The table below collects the elastic constants C11 for 11 crystals of space group P4/mmm, computed with LDA in VASP 6.6.1. Unlike the other columns, the mean atomic mass follows from the formula alone.

```
crystal,C11 (GPa),mean atomic mass (u)
Li5InTeN2,78,33.9
Mg2ZrSnO6,275,35.5
BaCaSn2O6,322,51.1
BaGaO2F,267,51.6
Fe3Co2Ni,256,57.3
Ba2TaAlO6,367,57.9
BaSn2PbO6,308,67.8
HfNbN2,526,74.9
Al2CoIr,375,76.3
NbAlRu2,409,80.5
FeNiPt2,377,126.2
```

Nothing in the table has an elastic constant C11 above that of HfNbN2, 526 GPa, or below that of Li5InTeN2, 78 GPa. There's a trend here: go to a higher mean atomic mass and the elastic constant C11 tends to be higher too. One exception is Fe3Co2Ni against Mg2ZrSnO6: Fe3Co2Ni has the higher mean atomic mass (57.3 u against 35.5 u), yet its elastic constant C11 is lower, 256 GPa against 275 GPa.